Below, the surface energy and mean nearest-neighbour distance of 11 films with (001) faces are shown. These values were obtained from PET-OMat-S calculations in UPET.

```
crystal,crystal structure,film,surface energy (J/m²),mean nearest-neighbour distance (Å)
Ru(001),fcc,5.6 Å,3.07,2.633
Co2C(001),Pnnm,4.2 Å,2.50,1.842
Cu(001),fcc,8.9 Å,1.60,2.533
LaNiSi2(001),Cmcm,4.1 Å,1.26,2.483
ZrHfN2(001),I4_1/amd,4.6 Å,1.24,2.191
Ni2AuSn(001),Cmcm,8.6 Å,1.03,2.622
GaN(001),rock salt,12.8 Å,0.78,2.114
Pd2SiGe(001),P2_1,5.4 Å,0.68,2.394
SrS(001),rock salt,9.0 Å,0.38,2.997
LaTe(001),rock salt,16.2 Å,0.33,3.191
NiS(001),rock salt,11.6 Å,0.29,2.284
```

Of all entries, the mean nearest-neighbour distance of LaTe(001) is largest (3.191 Å). That of Co2C(001) is smallest (1.842 Å). A clear link between surface energy and mean nearest-neighbour distance is not seen here.